For a first look at crystals that contain tin, the table shows the Debye temperature, elastic constant C11 and shear modulus of 18 of them, as calculated with r2SCAN in the unnamed plane-wave code. Unlike the other columns, the mean atomic mass is not calculated from the crystal structure but from the formula alone.

```
crystal           structure  elastic Debye temperature (K)  C11 (GPa)  shear modulus (GPa)  mean atomic mass (u)
SiSn              NiAs type                         261.51         93                 26.5                    73
SiSn5                 P-3m1                         240.18         91                 28.4                   104
MoSn2                P6_222                         358.61        235                 80.7                   111
SnS               rock salt                         287.39        144                 32.4                    75
LuAuSn         half-Heusler                         237.98        148                 48.4                   164
CdSnO3                  R3c                         468.73        320                 79.5                    56
CuAuSn2               P-3m1                         218.31        121                 32.1                   124
SnC             zinc blende                         483.09        217                 92.3                    65
Mg2SnO4              spinel                         574.39        214                 73.1                    33
CuAgSn               I4/mmm                         179.60        110                 17.3                    97
RbSnI3     cubic perovskite                         129.83         42                  8.1                   117
Si5Sn                  P3m1                         492.70        164                 57.0                    43
SnPb2Se3              P-3m1                         218.33         90                 30.3                   128
AuPdSnSb               P3m1                         200.89        133                 29.0                   136
MgSn3C4N8              R-3m                         346.03         90                 24.5                    34
SnAs              rock salt                         267.71        152                 36.4                    97
Sn4S5                  I4/m                         246.04         90                 22.0                    71
SnSb              rock salt                         229.35        133                 31.2                   120
```

The elastic constant C11 runs from 42 GPa for RbSnI3 up to 320 GPa for CdSnO3. There is a tendency here: a higher shear modulus usually goes along with a higher elastic constant C11. The trend is not followed by SnPb2Se3 and CuAgSn. The shear modulus of SnPb2Se3 is higher (30.3 GPa, against 17.3 GPa for CuAgSn), while the elastic constant C11 of SnPb2Se3, at 90 GPa, is lower than the 110 GPa of CuAgSn.